The table lists the band gap, electron affinity and ionisation energy of 17 films that contain yttrium, calculated with HSE06@PBE in GPAW 26.7.0. Structure relaxation was done separately, with PBEsol, before these runs.

```
crystal          crystal structure                     film  band gap (eV)  electron affinity (eV)  ionisation energy (eV)
YGa3O6(0001)                     –    9 Å, Y at the surface            2.8                   0.959                   3.749
YAl2N3(110)                 Cmc2_1                   15.0 Å            3.2                   1.402                   4.571
LaYO3(010)                    C2/m                    5.7 Å            3.8                   1.191                   4.986
YGaO3(001)                    C2/m                    6.0 Å            3.8                   3.836                   7.657
NaYSO(11-20)                  P3m1                    8.5 Å            3.9                   1.780                   5.713
Ba2YNbO6(110)                Fm-3m                   11.9 Å            4.0                   2.427                   6.387
YTlBr4(010)                   Cmmm                   20.9 Å            4.1                   2.991                   7.046
LiYS2(11-20)                  R-3m                    3.9 Å            4.2                   2.155                   6.341
LaLuY2O6(11-20)               P3m1                    3.7 Å            4.3                   1.446                   5.786
Y2TeO6(10-11)                  R-3                   19.5 Å            4.7                   2.606                   7.332
Y2O3(100)                        –   11 Å, O at the surface            5.0                   1.391                   6.386
YAlO3(11-20)                  P3m1                    5.0 Å            5.0                   2.292                   7.338
YNbO4(110)                    C2/c                    9.5 Å            5.4                   1.109                   6.474
Y2HfSiO7(010)                   Cm                    9.2 Å            5.5                   1.476                   6.978
Y3GaO6(0001)                     –  10 Å, Ga at the surface            5.5                   2.115                   7.638
YTaO4(010)                    P2/c                   10.8 Å            6.1                   2.768                   8.835
YOF(0001)                     R-3m                    6.3 Å            6.2                   1.358                   7.603
```

Compared pair by pair, the crystal whose band gap is larger usually has the higher ionisation energy too. Y2O3(100) and YGaO3(001) run counter to this tendency. The band gap of Y2O3(100) (5.0 eV) exceeds that of YGaO3(001) (3.8 eV), whereas the ionisation energy of Y2O3(100) (6.386 eV) is lower than that of YGaO3(001) (7.657 eV). The ionisation energy is highest for YTaO4(010), at 8.835 eV, and lowest for YGa3O6(0001), at 3.749 eV.